Lattice parameter a, minimum optical phonon frequency and maximum zone-centre phonon frequency without LO shift of crystals with the cubic perovskite structure that contain hydrogen: calculated values

For 9 crystals with the cubic perovskite structure that contain hydrogen, the lattice parameter a, minimum optical phonon frequency and maximum zone-centre phonon frequency without LO shift were calculated with PET-OMat-S, using UPET. The results are collected in the following table.

| crystal | a (Å) | min. optical phonon at Γ (cm⁻¹) | max. phonon at Γ, no LO shift (cm⁻¹) |
|---|---|---|---|
| SrInH3 | 4.250 | −310.9 | 294 |
| SrCuH3 | 3.763 | 101.4 | 976 |
| SrAuH3 | 3.965 | 82.2 | 916 |
| CsSrH3 | 4.887 | 57.0 | 988 |
| KCrH3 | 3.898 | 181.4 | 1012 |
| KSnH3 | 4.369 | −1061.3 | 530 |
| KSrH3 | 4.622 | −573.8 | 1244 |
| LiSrH3 | 3.803 | 270.9 | 1074 |
| KCuH3 | 3.724 | 194.3 | 977 |

Where the lattice parameter a was larger, the minimum optical phonon frequency was mostly lower. An exception was found in CsSrH3 and KSnH3. Although the lattice parameter a was larger for CsSrH3 (4.887 Å) than for KSnH3 (4.369 Å), the minimum optical phonon frequency of CsSrH3 was higher: 57.0 cm⁻¹ against −1061.3 cm⁻¹. The minimum optical phonon frequency ranged from −1061.3 cm⁻¹ for KSnH3 to 270.9 cm⁻¹ for LiSrH3. Where the table gave a negative phonon frequency, the mode was imaginary in fact. Its presence meant that this form of the structure was not stable.